The phonon-limited resistivity at 300 K, elastic constant C11 and density of states near the Fermi level shown for the following 6 crystals that contain tantalum were obtained by calculation, with r2SCAN as the method and the unnamed code as the code.

```
crystal,resistivity from phonons at 300 K (μΩ cm),C11 (GPa),DOS within 0.2 eV of the Fermi level (states/eV per atom)
TaW7 (Im-3m),4.5,532.0,0.4
TaWMo2 (Heusler),4.7,480.2,0.4
TaAlIr2 (P4/mmm),8.5,489.6,0.4
TaNbC2 (P-4m2),17.6,342.8,0.4
Ta2CuW (P4/mmm),32.6,318.5,0.8
TiTaAlMo (P4mm),35.8,276.9,0.5
```

On the whole, the phonon-limited resistivity at 300 K and the elastic constant C11 move in opposite directions: a higher phonon-limited resistivity at 300 K mostly goes with a lower elastic constant C11. Compare TaAlIr2 with TaWMo2: the phonon-limited resistivity at 300 K is 8.5 μΩ cm for TaAlIr2 and 4.7 μΩ cm for TaWMo2, so TaAlIr2 has the higher phonon-limited resistivity at 300 K. Its elastic constant C11, however, is higher, 489.6 GPa against 480.2 GPa. The highest elastic constant C11 in the table belongs to TaW7, at 532.0 GPa, and the lowest to TiTaAlMo, at 276.9 GPa.